The table below lists the minimum optical phonon frequency and lattice parameter a of 9 crystals of space group P3m1 that contain arsenic, calculated with PBEsol in VASP. The mean atomic mass is not a calculated result. It follows directly from the formula.

| crystal | min. optical phonon at Γ (cm⁻¹) | mean atomic mass (u) | a (Å) |
|---|---|---|---|
| MgCd2AsP | 74 | 71.0 | 4.217 |
| AlGaAsN | 83 | 46.4 | 3.520 |
| In6SbAs5 | 21 | 98.8 | 4.357 |
| LuCdCuAs2 | 59 | 100.2 | 4.151 |
| MgZn2AsP | 87 | 52.2 | 3.968 |
| BaInAuAs2 | 40 | 119.8 | 4.447 |
| Al4BiAs3 | 32 | 67.7 | 4.118 |
| B2AsP | 169 | 31.9 | 3.271 |
| MgHg2AsP | 33 | 106.3 | 4.217 |

- Among these crystals, In6SbAs5 has the lowest minimum optical phonon frequency (21 cm⁻¹) and B2AsP the highest (169 cm⁻¹).
- Where the lattice parameter a is larger, the minimum optical phonon frequency is usually lower.
- Not every pair follows this. For MgCd2AsP and Al4BiAs3 the lattice parameter a is 4.217 Å and 4.118 Å, and the minimum optical phonon frequency is 74 cm⁻¹ and 32 cm⁻¹, so MgCd2AsP has the larger lattice parameter a but the higher minimum optical phonon frequency.
- A series in which one element moves down its group shows the minimum optical phonon frequency decreasing at every step: MgZn2AsP 87 cm⁻¹, MgCd2AsP 74 cm⁻¹, MgHg2AsP 33 cm⁻¹.
- Mean minimum optical phonon frequency: 91 cm⁻¹ for the 4 crystals that contain phosphorus, 47 cm⁻¹ for all others.

Some of these crystals exist only on paper, and calculations like these do not show which of them can be made.